### Overview of the calculated minimum direct gaps of crystals of two elements

For 15 crystals of two elements, the minimum direct gaps were calculated with rSCAN using GPAW, and the results are given in the table. The calculations were carried out on structures that had already been relaxed with PBE. Unlike the other quantities, the mean atomic mass was not calculated but derived from the formula.

\begin{tabular}{lrrr}
\hline
crystal & structure & mean atomic mass (u) & minimum direct gap (eV) \\
\hline
Li2S & antifluorite & 15 & 4.9 \\
Al2O3 & R-3c & 20 & 6.7 \\
AlN & rock salt & 20 & 6.1 \\
TiO2 & fluorite & 27 & 2.1 \\
SrC2 & C2/c & 37 & 3.0 \\
Si7Sn & P-43m & 39 & 0.4 \\
ZrO2 & P2\_1/c & 41 & 4.1 \\
ZrO2 & fluorite & 41 & 4.2 \\
GeC & R-3m & 42 & 1.9 \\
ZnS & zinc blende & 49 & 2.5 \\
SiGe & zinc blende & 50 & 1.8 \\
SiGe7 & P3m1 & 67 & 0.2 \\
ZnSe & wurtzite & 72 & 1.7 \\
AlSb & zinc blende & 74 & 1.8 \\
Au2S & Pn-3m & 142 & 2.3 \\
\hline
\end{tabular}

The largest minimum direct gap in the table is found for Al2O3 (6.7 eV), and the smallest minimum direct gap for SiGe7 (0.2 eV). Across the table, a higher mean atomic mass mostly coincides with a smaller minimum direct gap. One deviation is seen for Au2S compared with Si7Sn: the mean atomic mass is higher for Au2S (142 u) than for Si7Sn (39 u), whereas the minimum direct gap of Au2S (2.3 eV) is larger than that of Si7Sn (0.4 eV). When the table is divided into the 3 crystals that contain silicon and the others, mean minimum direct gaps of 0.8 eV and 3.4 eV are found, respectively.